# A table of gap between filled and empty levels and outward shift of the neighbours for point defects in crystals that contain silicon

Here are 9 point defects in crystals that contain silicon, each with its gap between filled and empty levels and outward shift of the neighbours as calculated with PBE in GPAW.

| crystal | crystal structure | defect | gap between filled and empty levels (eV) | mean outward shift of neighbours (Å) |
|---|---|---|---|---|
| Si13Ge3 | Cm | Si vacancy (site 11 of 13), cell of 31 atoms | 0.27 | 0.194 |
| SiGe2Sn | Cm | Sn vacancy (site 3 of 3), cell of 23 atoms | 0.00 | -0.277 |
| SiC7 | P-42m | Si vacancy, −1% biaxial strain in the (001) plane, cell of 31 atoms | 0.00 | -0.046 |
| SiGe2 | P3m1 | Ge vacancy (next to 1 Ge and 3 Si), cell of 23 atoms | 0.00 | -0.647 |
| Si3GeO8 | C2 | O vacancy (site 2 of 4), cell of 23 atoms | 4.40 | -0.316 |
| SiGe | Imm2 | Si-on-Ge antisite (site 4 of 5), cell of 50 atoms | 0.38 | -0.045 |
| Si7Ge | P-43m | Ge vacancy, cell of 31 atoms | 0.00 | -0.131 |
| Si5Ge | P2/m | Si-on-Ge antisite, cell of 24 atoms | 0.59 | -0.037 |
| SiC | P6_3mc | C-on-Si antisite (site 2 of 2), cell of 32 atoms | 1.47 | -0.184 |

Sorting by outward shift of the neighbours leaves the gap between filled and empty levels scattered without a visible pattern.